**Point defects in crystals that contain phosphorus, computed substitution energy, change in volume per atom, density of states near the Fermi level and distance to the site's neighbours**

For 7 point defects in crystals that contain phosphorus, substitution energy, change in volume per atom, density of states near the Fermi level and distance to the site's neighbours were computed. The method was r2SCAN+rVV10, and the program was the unnamed code. The table shows the results.

| crystal | crystal structure | defect | substitution energy (eV) | change in volume (%) | DOS within 0.4 eV of the Fermi level (states/eV per atom) | mean distance to neighbours (Å) |
|---|---|---|---|---|---|---|
| Sc2BiP | P6_3/mmc | As-doped, cell of 32 atoms | -1.2 | -1.35 | 0.379 | 2.8207 |
| Cr2WP3 | P-6m2 | Nb-doped, cell of 24 atoms | -0.8 | 2.65 | 0.500 | 2.4321 |
| Ti5Ni4P4 | I4/m | Co-doped, cell of 26 atoms | 0.3 | -0.20 | 0.661 | 2.5417 |
| Ba3Zn2Au2P4 | P-3m1 | Hg-doped, cell of 44 atoms | 0.6 | 0.67 | 0.142 | 2.6666 |
| MoP | WC type | Fe-doped, cell of 36 atoms | 1.4 | -0.53 | 0.382 | 2.4101 |
| Al2Ga4PN5 | P3m1 | Zn-doped, cell of 48 atoms | 2.1 | 0.12 | 0.035 | 2.0438 |
| AlBP2 | C2/m | C-doped, cell of 48 atoms | 2.1 | -2.54 | 0.067 | 1.8491 |

Crystals with a higher density of states near the Fermi level mostly have a lower substitution energy. Compare Co-doped Ti5Ni4P4 and As-doped Sc2BiP. For Co-doped Ti5Ni4P4, the density of states near the Fermi level is 0.661 states/eV per atom, for As-doped Sc2BiP it is 0.379 states/eV per atom. So the density of states near the Fermi level of Co-doped Ti5Ni4P4 is higher. But the substitution energy of Co-doped Ti5Ni4P4, 0.3 eV, is higher than that of As-doped Sc2BiP, -1.2 eV. Co-doped Ti5Ni4P4 has the highest density of states near the Fermi level in the table, 0.661 states/eV per atom. The lowest density of states near the Fermi level belongs to Zn-doped Al2Ga4PN5, with 0.035 states/eV per atom. As-doped Sc2BiP and Fe-doped MoP almost match in density of states near the Fermi level (0.379 states/eV per atom, 0.382 states/eV per atom). In substitution energy they differ clearly (-1.2 eV, 1.4 eV).

The defects are neutral. Their energies are for atoms exchanged with the pure elements.